**Calculated longitudinal speed of sound and elastic constant C33 of crystals of space group P3m1**

The table gives the longitudinal speed of sound and elastic constant C33 of 11 crystals of space group P3m1, all of which I computed at the PET-OMAD-S level using UPET 0.3.1.

| crystal | longitudinal speed of sound (km/s) | C33 (GPa) |
|---|---|---|
| Pb4TeSe2S | 2.704 | 75 |
| MgZnTe2 | 3.626 | 77 |
| Zn3Hg3TeS5 | 3.696 | 112 |
| SrAlSnH | 4.210 | 45 |
| In4B2Sb3P3 | 4.354 | 141 |
| AlIn2SbP2 | 4.434 | 118 |
| GaInP2 | 5.066 | 149 |
| Hf5NbAl2C4 | 5.380 | 259 |
| Al3As2P | 6.095 | 138 |
| Al3BAs2P2 | 6.632 | 191 |
| ScAlGaN3 | 8.850 | 490 |

At the upper end of the longitudinal speed of sound values lies ScAlGaN3 with 8.850 km/s. At the lower end lies Pb4TeSe2S with 2.704 km/s. I observe a tendency for the elastic constant C33 to increase along with the longitudinal speed of sound, with some exceptions. Compare SrAlSnH and MgZnTe2. The longitudinal speed of sound of SrAlSnH is higher (4.210 km/s against 3.626 km/s), but its elastic constant C33 is lower (45 GPa against 77 GPa), contrary to the tendency. Likewise, the longitudinal speed of sound of Al3As2P (6.095 km/s) is higher than that of GaInP2 (5.066 km/s), while the elastic constant C33 of Al3As2P (138 GPa) is lower than that of GaInP2 (149 GPa). I find a mean longitudinal speed of sound of 3.342 km/s for the 3 crystals that contain tellurium, and of 5.628 km/s for all others.

Some of these crystals exist only on paper, and calculations like mine do not show whether all of them can be made.